### Table of formation energy, minimum optical phonon frequency and volume per atom for crystals that contain aluminium

The table lists the formation energy, minimum optical phonon frequency and volume per atom of 20 crystals that contain aluminium, calculated with PBEsol in VASP 6.6.1. The mean atomic mass column follows directly from each formula.

```
crystal         structure  formation energy (eV/atom)  min. optical phonon at Γ (cm⁻¹)  volume per atom (Å³)  mean atomic mass (u)
AlCuAg               Imm2                     −0.1306                           142.54                  14.1                 66.13
ScAlO3               P3m1                     −3.2114                           131.80                  11.1                 23.99
AlGa3Bi2As2            Cm                     −0.0852                            31.90                  26.9                100.49
AlInAsP              Pmm2                     −0.3396                            76.17                  24.0                 61.92
Sc4AlN5              R-3m                     −1.9083                           127.41                  10.6                 27.68
AlAgPtRu            F-43m                     −0.1493                           137.45                  14.6                107.75
AlGa3SbN3            P3m1                     −0.3730                            28.13                  14.8                 49.99
YAlAs2               P3m1                     −0.5782                            34.09                  27.8                 66.43
AlSbAs2             P-4m2                      0.0789                            37.79                  27.4                 74.65
AlCoNiIr             Pmmm                     −0.3351                           144.04                  12.0                 84.21
Al2CuPt             P-3m1                     −0.4597                           131.68                  15.9                 78.15
Al4Sb3As              R3m                     −0.1631                            41.49                  27.7                 68.52
AlInPt       half-Heusler                     −0.6019                           163.93                  19.4                112.29
Nb3Al2W3              R32                     −0.1240                            76.95                  16.0                110.53
AlNiCu       half-Heusler                      0.0401                           204.39                  13.8                 49.74
AlCu2Au             F-43m                     −0.2338                           121.35                  13.6                 87.76
BeAl2SiN4           I-42m                     −1.3994                           368.02                   9.4                 18.39
Al3Cu                Cmmm                     −0.0475                            95.47                  14.7                 36.12
Al2Ga2AsP3           P3m1                     −0.4400                            59.33                  20.9                 45.16
AlAg               P4/nmm                     −0.0969                            72.75                  16.2                 67.43
```

On the whole, as volume per atom rises, minimum optical phonon frequency falls, with some departures. AlInPt and AlCu2Au do not fit. The volume per atom is larger for AlInPt (19.4 Å³ against 13.6 Å³), while the minimum optical phonon frequency of AlInPt is higher (163.93 cm⁻¹ against 121.35 cm⁻¹).